Crystals that contain tellurium, with calculated density, mean nearest-neighbour distance and formation energy

The data cover 6 crystals that contain tellurium. Their density, mean nearest-neighbour distance and formation energy were computed in the unnamed plane-wave code at the PBEsol level. Unlike the other columns, the mean atomic mass is fixed by the formula.

| crystal | structure | density (g/cm³) | mean atomic mass (u) | mean nearest-neighbour distance (Å) | formation energy (eV/atom) |
|---|---|---|---|---|---|
| Pb2Sb2Te5 | Cm | 7.11 | 143.99 | 3.00 | -0.17 |
| Sc2SnTe | I-42d | 4.05 | 84.06 | 2.80 | -0.33 |
| Zn2GaAgTe4 | I-42m | 5.89 | 102.34 | 2.64 | -0.31 |
| Mg2Cd2HgTeSe4 | C2 | 5.32 | 91.75 | 2.61 | -0.69 |
| FeSbTeC | Pmn2_1 | 7.03 | 79.30 | 2.14 | 0.71 |
| ScNi6Te2C2 | Pm | 7.14 | 61.49 | 2.02 | -0.06 |

The mean nearest-neighbour distance ranges from 2.02 Å for ScNi6Te2C2 to 3.00 Å for Pb2Sb2Te5. A larger mean nearest-neighbour distance tends to go with a higher mean atomic mass. The rule does not hold for every pair. Sc2SnTe and Zn2GaAgTe4 go against this tendency. Sc2SnTe has the larger mean nearest-neighbour distance of the two (2.80 Å against 2.64 Å). Yet its mean atomic mass is lower (84.06 u against 102.34 u).